### Outward shift of the neighbours and defect formation energy of point defects in crystals that contain germanium

All values of outward shift of the neighbours and defect formation energy in this table come from PET-MAD-S 1.6 calculations performed with UPET 0.3.1 on 11 point defects in crystals that contain germanium.

| crystal | crystal structure | defect | mean outward shift of neighbours (Å) | defect formation energy (eV) |
|---|---|---|---|---|
| SiGe2SnO8 | C2 | Si-on-Ge antisite, cell of 24 atoms | −0.1 | −3.746 |
| SiGe3 | Cm | Si-on-Ge antisite (site 8 of 9), cell of 36 atoms | 0.0 | −0.006 |
| Pt2Ge | P-62m | Pt vacancy (11-fold site), cell of 26 atoms | 0.0 | 0.059 |
| TiWSiGe | Pmm2 | Ge-on-W antisite, cell of 32 atoms | 0.0 | 0.617 |
| GeSn | P3m1 | Ge vacancy (next to 3 Ge and 1 Sn), cell of 31 atoms | −0.5 | 0.957 |
| WSiGe | Amm2 | W-on-Ge antisite (next to 2 Ge, 3 Si and 5 W), cell of 24 atoms | 0.0 | 1.870 |
| Si2Ge5C | P3m1 | Ge vacancy (site 2 of 5), cell of 31 atoms | −0.4 | 2.057 |
| Si5Ge2SnC4 | Cm | C vacancy (site 2 of 4), cell of 23 atoms | 0.1 | 2.442 |
| Ti6SiGe2 | P-62m | Si vacancy, cell of 53 atoms | −0.1 | 2.687 |
| Si3Ge4 | R3m | Ge vacancy (site 6 of 8), cell of 41 atoms | −0.6 | 2.711 |
| Mo3Ge | Pm-3n | Ge vacancy, cell of 31 atoms | 0.0 | 3.252 |

No clear relation between the outward shift of the neighbours and the defect formation energy is apparent in this table. With 3.252 eV, the Ge vacancy in Mo3Ge shows the highest defect formation energy in the table, while the lowest defect formation energy, −3.746 eV, belongs to the Si-on-Ge antisite in SiGe2SnO8. On average, crystals that contain tin (3 of them) show a defect formation energy of −0.116 eV, and the others one of 1.656 eV. In these calculations the defects carry no charge, and the energies are referenced to the pure elements, with which atoms are exchanged.